## Computed band gap and mean nearest-neighbour distance of sheets that contain tin

For 15 sheets that contain tin, the band gap and mean nearest-neighbour distance were calculated with PBEsol in Quantum ESPRESSO. The results are given below.

| crystal | band gap (eV) | mean nearest-neighbour distance (Å) |
|---|---|---|
| ZrHfSn2Se8 | 0.000 | 2.6788 |
| Pt2SnTe4S2 | 1.069 | 2.5423 |
| Pt2SnTe3SeS2 | 1.155 | 2.5160 |
| Pt2SnTeSe3S2 | 1.478 | 2.4736 |
| Ti3SnSe8 | 0.000 | 2.5624 |
| CuSnO2 | 0.000 | 1.9981 |
| TiSn2Se3S3 | 0.000 | 2.5162 |
| TaNbSn4Se12 | 0.000 | 2.6251 |
| ZnSnO2 | 2.057 | 2.0503 |
| Sn3SeS5 | 1.351 | 2.5810 |
| ZrSn2Se3S3 | 0.322 | 2.5783 |
| VSn3S8 | 0.000 | 2.4652 |
| Pt2SnSe4S2 | 1.689 | 2.4535 |
| CuSn3O4 | 0.000 | 2.0510 |
| MoSnS4 | 0.000 | 2.4276 |

At 2.6788 Å, the mean nearest-neighbour distance of ZrHfSn2Se8 is the largest in the set. The mean nearest-neighbour distance of CuSnO2, 1.9981 Å, is the smallest. In this set, the band gap does not follow the mean nearest-neighbour distance in any clear way. The mean nearest-neighbour distance is almost equal for Ti3SnSe8 and Sn3SeS5, at 2.5624 Å and 2.5810 Å. Their band gap differs clearly, with 0.000 eV against 1.351 eV.